## Calculated longitudinal speed of sound, density and shear modulus of crystals that contain caesium

We calculated the longitudinal speed of sound, density and shear modulus of 13 crystals that contain caesium with MACE-MPA-0+D3(BJ) in MACE and give the results in the table. The mean atomic mass needs no calculation of the crystal. It is fixed by the chemical formula.

| crystal | structure | longitudinal speed of sound (km/s) | mean atomic mass (u) | density (g/cm³) | shear modulus (GPa) |
|---|---|---|---|---|---|
| CsRbO2 | Pmmm | 2.8 | 63 | 4.2 | 6.41 |
| CsRb3As4O8 | Pm | 2.9 | 51 | 4.2 | 9.58 |
| CsRbNi2Cl6 | P-6m2 | 3.2 | 55 | 3.5 | 11.10 |
| Cs2BiSbO4 | P1 | 2.6 | 83 | 5.8 | 12.09 |
| Cs2ScCoBr6 | P-3m1 | 2.3 | 85 | 4.4 | 7.27 |
| Cs2Pb2Br5Cl | I4/mmm | 2.7 | 112 | 4.5 | 8.89 |
| CsRbMnHgF6 | P4_2/mmc | 4.2 | 59 | 5.5 | 25.81 |
| Cs3AgO | P6_3/mmc | 2.3 | 105 | 4.6 | 9.10 |
| CsScHf2O6 | Amm2 | 5.5 | 63 | 7.3 | 61.36 |
| CsRbMnF6 | F-43m | 3.5 | 43 | 3.8 | 13.84 |
| Cs2TeI6 | Fm-3m | 2.1 | 128 | 4.7 | 6.03 |
| Cs2Pb2Br3Cl3 | Fmmm | 2.8 | 103 | 4.3 | 9.59 |
| CsRbAs2O4 | Pmc2_1 | 2.7 | 54 | 4.2 | 8.18 |

The longitudinal speed of sound and the shear modulus tend to go together. A higher longitudinal speed of sound usually comes with a higher shear modulus. CsRbO2 and Cs3AgO go the other way. Although the longitudinal speed of sound of CsRbO2 is higher (2.8 km/s versus 2.3 km/s), its shear modulus of 6.41 GPa is lower than the 9.10 GPa found for Cs3AgO. The longitudinal speed of sound ranges from 2.1 km/s for Cs2TeI6 up to 5.5 km/s for CsScHf2O6.